Computed density and volume per atom for selected crystals of space group I4/mmm that contain osmium

The values in the table were not taken from experiment but calculated with PBE in VASP: they gave the density and volume per atom of 9 crystals of space group I4/mmm that contain osmium. The mean atomic mass in the table was not a result of the calculations but followed directly from the formula.

```
crystal   density (g/cm³)  volume per atom (Å³)  mean atomic mass (u)
Os3Bi               19.59                  16.5                 194.9
CdOs2               16.73                  16.3                 164.3
ScOs3               16.56                  15.4                 153.9
AgOs2               14.74                  18.3                 162.8
Cu2Os               13.68                  12.8                 105.8
AlOs2As2            10.84                  17.1                 111.5
Al2Os                9.60                  14.1                  81.4
Be4Os                8.09                   9.3                  45.3
Al3Os                7.75                  14.5                  67.8
```

- The volume per atom was largest for AgOs2 and smallest for Be4Os, with values of 18.3 Å³ and 9.3 Å³.
- On the whole, the volume per atom was larger where the mean atomic mass was higher.
- For Os3Bi compared with AgOs2, the tendency was reversed. The mean atomic mass was 194.9 u against 162.8 u, while the volume per atom was 16.5 Å³ against 18.3 Å³, so Os3Bi had the higher mean atomic mass and still the smaller volume per atom.